Volume per atom and maximum atomic spin moment for a set of crystals that contain tin

We report here the volume per atom and maximum atomic spin moment of 9 crystals that contain tin, each calculated with PBE in VASP 6.6.1.

```
crystal      structure  volume per atom (Å³)  max. spin moment of an atom (μB)
Ca2ZnFe2Sn6       Cmcm                  24.2                              2.46
Mn3Pd5Sn2         R-3m                  16.3                              4.02
NdPtSn           P-62m                  23.3                              3.03
Mn3Sn         P6_3/mmc                  13.9                              1.74
Ta2NiSnO8         C2/m                  14.1                              1.59
BaNi4Sn2        I4/mcm                  18.0                              0.00
YCoSn4            Cmmm                  23.4                              0.00
Co4SnP           P-6m2                  12.2                              0.60
CoAu2Sn          P-6m2                  20.4                              1.92
```

Ca2ZnFe2Sn6 shows the largest volume per atom in the set, 24.2 Å³, and Co4SnP the smallest, 12.2 Å³. Within this set, the maximum atomic spin moment shows no evident dependence on the volume per atom. As is usual for PBE, the volumes slightly exceed measured values, which makes the densities slightly too low.